Listed below are the elastic constant C44, shear modulus, bulk modulus and density of 6 crystals of three elements. The numbers come from calculations with revPBE+D3 as the method and SIESTA as the code.

```
crystal	structure	C44 (GPa)	shear modulus (GPa)	bulk modulus (GPa)	density (g/cm³)
GaIn2Sb3	I-4m2	29.7	22.81	45	5.433
GaIn2As3	I-4m2	37.4	28.01	57	5.282
Sr2CaO3	P-3m1	68.6	62.74	91	4.506
MgSiAs2	I-42d	45.1	25.67	63	3.568
Al5BiP4	I-4	57.2	42.86	77	3.468
MgSiN2	I-42d	168.4	99.78	175	3.113
```

No crystal here exceeds MgSiN2 in elastic constant C44, which reaches 168.4 GPa, and none falls below GaIn2Sb3, which comes to 29.7 GPa. Sorted by elastic constant C44, the crystals stand in exactly the same order as when sorted by bulk modulus, with no exception.